Density and mean nearest-neighbour distance across crystals of space group P-3m1 that contain oxygen

The table lists the density and mean nearest-neighbour distance of 19 crystals of space group P-3m1 that contain oxygen, calculated with SevenNet-l3i5 in SevenNet. Unlike the other columns, the mean atomic mass follows directly from the formula.

| crystal | mean atomic mass (u) | density (g/cm³) | mean nearest-neighbour distance (Å) |
|---|---|---|---|
| TiSiO4 | 23.3 | 1.879 | 1.70 |
| ZrSiO4 | 30.6 | 2.205 | 1.76 |
| Ca9Ge2SnO3 | 44.8 | 3.415 | 2.58 |
| Ca4Nb2O9 | 32.7 | 3.691 | 2.10 |
| YTiAl2O6 | 28.7 | 4.314 | 1.93 |
| Sr4Nb2O9 | 45.4 | 4.711 | 2.15 |
| BaSr2MgGe2O8 | 43.6 | 5.021 | 1.95 |
| CsAg3O2 | 81.4 | 5.166 | 2.35 |
| Ba4Nb2O9 | 58.6 | 5.494 | 2.20 |
| MgZn2O3 | 33.8 | 5.618 | 2.15 |
| LuScTi2O6 | 41.2 | 5.680 | 2.03 |
| Ba3SrMn4O12 | 45.6 | 5.727 | 2.13 |
| Ba3MgNb2O9 | 51.1 | 5.942 | 2.20 |
| La2SeO2 | 77.8 | 6.180 | 2.56 |
| Sb2O3 | 58.3 | 6.871 | 2.24 |
| Zr2HfO6 | 50.8 | 7.513 | 2.21 |
| GdInO3 | 64.0 | 7.799 | 2.26 |
| ScAu2BiO4 | 89.0 | 9.015 | 2.11 |
| Hf2SnO6 | 63.5 | 9.499 | 2.19 |

TiSiO4 shows the smallest mean nearest-neighbour distance, 1.70 Å, and Ca9Ge2SnO3 the largest, 2.58 Å. Crystals with a larger mean nearest-neighbour distance mostly have a higher mean atomic mass as well. Compare Ca9Ge2SnO3 with ScAu2BiO4: Ca9Ge2SnO3 has the larger mean nearest-neighbour distance (2.58 Å versus 2.11 Å) but the lower mean atomic mass (44.8 u versus 89.0 u). Ca9Ge2SnO3 and La2SeO2 match closely in mean nearest-neighbour distance, 2.58 Å against 2.56 Å, but not in mean atomic mass, 44.8 u against 77.8 u.